## Density of states near the Fermi level and maximum atomic spin moment for a set of single layers

We calculated the density of states near the Fermi level and maximum atomic spin moment of 7 single layers with PBEsol. The runs were done in FLEUR MaX-R8.1. The table shows the results. All structures had been relaxed with PBE first. That is a different method from the one used here.

```
crystal   DOS within 0.2 eV of the Fermi level (states/eV per atom)  max. spin moment of an atom (μB)
FeBr2                                                          0.98                             3.499
VWTe2S2                                                        0.63                             0.000
NbCrS4                                                         0.54                             2.396
ZrTiV2S8                                                       0.53                             0.902
NbCrTe4                                                        0.46                             2.548
NbCrSe4                                                        0.44                             2.441
VSnS4                                                          0.42                             0.719
```

The largest value of the density of states near the Fermi level is 0.98 states/eV per atom, for FeBr2. The smallest is 0.42 states/eV per atom, for VSnS4. The maximum atomic spin moment and the density of states near the Fermi level show no clear relation in this table.